Values of mean nearest-neighbour distance, density of states near the Fermi level and formation energy in crystals that contain tungsten

For 19 crystals that contain tungsten, the mean nearest-neighbour distance, density of states near the Fermi level and formation energy were calculated with LAK in VASP and are given below. Mean atomic masses are taken from the chemical formula, not calculated.

| crystal | mean nearest-neighbour distance (Å) | DOS within 0.2 eV of the Fermi level (states/eV per atom) | formation energy (eV/atom) | mean atomic mass (u) |
|---|---|---|---|---|
| TiWSiC3 (P3m1) | 1.9593 | 0.36 | 0.09 | 49 |
| VWN2 (Pmm2) | 2.1321 | 0.49 | −0.75 | 66 |
| WO2 (rutile) | 1.9811 | 0.32 | −2.07 | 72 |
| AlWAsC (P3m1) | 2.1357 | 0.56 | 0.34 | 74 |
| NbWC2 (Pmm2) | 2.2253 | 0.62 | −0.12 | 75 |
| WMoSi2Ge2 (Cmmm) | 2.6315 | 0.08 | −0.07 | 80 |
| TaWMoN3 (R3) | 2.2044 | 0.50 | −0.56 | 84 |
| W3MoN4 (P-6m2) | 2.1992 | 0.50 | −0.10 | 88 |
| TiCu2AgW (I4mm) | 2.7276 | 0.85 | 0.33 | 93 |
| WSiGe (I4mm) | 2.6256 | 0.08 | 0.03 | 95 |
| TaWC2 (Pmm2) | 2.2302 | 0.62 | −0.14 | 97 |
| HfWN2 (P-6m2) | 2.2102 | 0.09 | −0.94 | 98 |
| TaW2CN2 (P3m1) | 2.1983 | 0.33 | −0.41 | 98 |
| Co2WMo (Cmmm) | 2.6552 | 0.57 | 0.36 | 99 |
| TaWMoAs3 (R3) | 2.5856 | 0.58 | −0.15 | 114 |
| WMo3 (P4/mmm) | 2.7652 | 0.48 | 0.00 | 118 |
| Nb2W3 (I4/mmm) | 2.7954 | 0.52 | −0.01 | 147 |
| TaRuW2 (F-43m) | 2.7641 | 0.66 | −0.07 | 162 |
| NbIr6W (P-6m2) | 2.7399 | 0.43 | −0.53 | 179 |

Across the table, mean atomic mass and mean nearest-neighbour distance largely rise together. Compare TaW2CN2 and WMoSi2Ge2: mean atomic mass 98 u and 80 u, mean nearest-neighbour distance 2.1983 Å and 2.6315 Å. Despite the higher mean atomic mass, TaW2CN2 has the smaller mean nearest-neighbour distance.